For 7 crystals of three elements, we calculated the effective electron mass and minimum direct gap with PBEsol+D3 in GPAW 26.7.0, and the results are listed in the table. The structures used here had already been relaxed with another method, PBE. Do not confuse the mean atomic mass with the calculated values. It is taken from the formula.

| crystal | electron mass (mₑ) | minimum direct gap (eV) | mean atomic mass (u) |
|---|---|---|---|
| GaAlAs2 (P-4m2) | 0.1 | 0.81 | 61.64 |
| Zn4TeSe3 (P-43m) | 0.1 | 0.88 | 78.25 |
| AlIn2P3 (I-4m2) | 0.1 | 1.06 | 58.26 |
| Ga2CdSe4 (I-4) | 0.1 | 1.25 | 81.11 |
| LiBeSb (P6_3/mmc) | 0.3 | 1.85 | 45.90 |
| Ga3PO7 (R3m) | 0.3 | 3.01 | 32.01 |
| SiP2O7 (P6_3/m) | 0.5 | 5.83 | 20.20 |

The minimum direct gap runs from 0.81 eV for GaAlAs2 up to 5.83 eV for SiP2O7. You will see that minimum direct gap and effective electron mass tend to rise together: where the minimum direct gap is larger, the effective electron mass is mostly larger as well. The 3 crystals that contain phosphorus have a mean minimum direct gap of 3.30 eV. For the others the mean is 1.20 eV.